The table gives calculated values of the density of states near the Fermi level, mean nearest-neighbour distance and density for 16 crystals of space group Pmm2 that contain gallium. The calculations were done in VASP with PBEsol.

```
crystal     DOS within 0.2 eV of the Fermi level (states/eV per atom)  mean nearest-neighbour distance (Å)  density (g/cm³)
AlGa3SbN3                                                       0.210                               2.0261              5.4
Zn3Ga2Pt3                                                       0.319                               2.6353             13.2
YGaTe2H2                                                        0.199                               2.3026              6.0
KGaSO                                                           0.080                               2.1737              3.2
GaBiAsP                                                         0.293                               2.5001              5.9
GaIn3Sb3N                                                       0.233                               2.5374              6.0
Zr3Nb3Ga2                                                       1.276                               2.6892              7.8
Ga2In2Bi3P                                                      0.105                               2.6177              6.8
Ga2Hg3Pt3                                                       0.338                               2.6534             15.2
CsGaTeO                                                         0.188                               2.3734              5.0
GaNi3Ag3Bi                                                      0.549                               2.5624             10.1
LuYGa2In4                                                       0.399                               3.0855              8.2
GaCuSn2O6                                                       0.158                               2.0239              6.5
GaSbAsN                                                         0.245                               2.2135              6.1
ScTaGa2                                                         0.707                               2.8091              8.6
GaInBiP                                                         0.118                               2.5468              6.3
```

When the crystals are compared, those with a larger mean nearest-neighbour distance usually also show a higher density, though there may be exceptions. An exception is GaBiAsP: its mean nearest-neighbour distance is larger than that of GaCuSn2O6 (2.5001 Å against 2.0239 Å), yet its density is lower (5.9 g/cm³ against 6.5 g/cm³).